Formation energy, volume per atom and density in crystals of space group Cm

For 10 crystals of space group Cm, formation energy, volume per atom and density were calculated with SevenNet-0, using SevenNet 0.13.0. The table gives the results. Unlike the other columns, the mean atomic mass needs no calculation. The formula fixes it.

| crystal | mean atomic mass (u) | formation energy (eV/atom) | volume per atom (Å³) | density (g/cm³) |
|---|---|---|---|---|
| AlGa3O6 | 33.21 | -2.1757 | 10.7 | 5.168 |
| TiSiC2 | 24.99 | -0.2369 | 11.7 | 3.547 |
| In2SiSnO7 | 44.40 | -1.8996 | 13.9 | 5.322 |
| NbW4Mo2 | 145.74 | -0.1011 | 16.4 | 14.753 |
| Nb3AsP2 | 69.26 | -0.8420 | 16.9 | 6.807 |
| AlGa3P4 | 45.01 | -0.4827 | 20.9 | 3.582 |
| In4BP5 | 62.50 | -0.0761 | 22.6 | 4.588 |
| Al2Ga2As3P | 56.14 | -0.4542 | 22.9 | 4.070 |
| Cd7HgS8 | 77.75 | -0.5743 | 26.4 | 4.891 |
| Cd2Pb3Te4Se | 143.58 | -0.4148 | 31.8 | 7.508 |

Sorting by mean atomic mass brings out a trend. A higher mean atomic mass generally means a higher density. In4BP5 and In2SiSnO7 go against this. In4BP5 has the higher mean atomic mass (62.50 u against 44.40 u), yet its density is lower: 4.588 g/cm³ against 5.322 g/cm³. Why is In4BP5 less dense than In2SiSnO7 when its atoms are heavier? Its volume per atom is 22.6 Å³, against 13.9 Å³. Density is mean atomic mass divided by volume per atom, so the extra room accounts for it. Of all entries, NbW4Mo2 shows the highest density (14.753 g/cm³) and TiSiC2 the lowest (3.547 g/cm³).